For 10 crystals of space group Pnnm, we calculated the density and volume per atom with PBE, using VASP 6.6.1. The results are collected in the table below.

```
crystal  density (g/cm³)  volume per atom (Å³)
Re2Sb              16.18                  16.9
Re2Te              16.11                  17.2
Pt2Se              14.99                  17.3
PtGe2              10.29                  18.3
Y2W                 7.14                  28.0
Sr2W                5.68                  35.0
Cu2Cl               5.34                  16.8
Y2Si                3.80                  30.0
Mg2I                2.82                  34.5
SiF2                2.49                  14.7
```

Among these crystals, Sr2W has the largest volume per atom, 35.0 Å³, and SiF2 the smallest, 14.7 Å³. The volume per atom does not follow the density in any evident way here. The densities discussed here are obtained by dividing the mean atomic mass, in u, by the volume per atom, in Å³, and multiplying by 1.6605 to express the result in g/cm³.